### Computed lattice parameter a and density for crystals of space group P-3m1 that contain phosphorus

Calculated values of the lattice parameter a and density are reported for 6 crystals of space group P-3m1 that contain phosphorus. SevenNet was used throughout, with SevenNet-0 as the method. The mean atomic mass was obtained from the formula and not from the calculations.

| crystal | a (Å) | mean atomic mass (u) | density (g/cm³) |
|---|---|---|---|
| CaCd2P2 | 4.32 | 65.4 | 4.749 |
| MgCd2P2 | 4.18 | 62.2 | 4.903 |
| BaCd2P2 | 4.47 | 84.8 | 5.358 |
| SrCd2P2 | 4.40 | 74.9 | 5.081 |
| Mg3P2 | 4.14 | 27.0 | 2.280 |
| Hf2PC | 3.36 | 100.0 | 10.877 |

When the lattice parameter a is compared with the mean atomic mass, no clear pattern emerges. Of all entries, BaCd2P2 shows the largest lattice parameter a (4.47 Å) and Hf2PC the smallest (3.36 Å).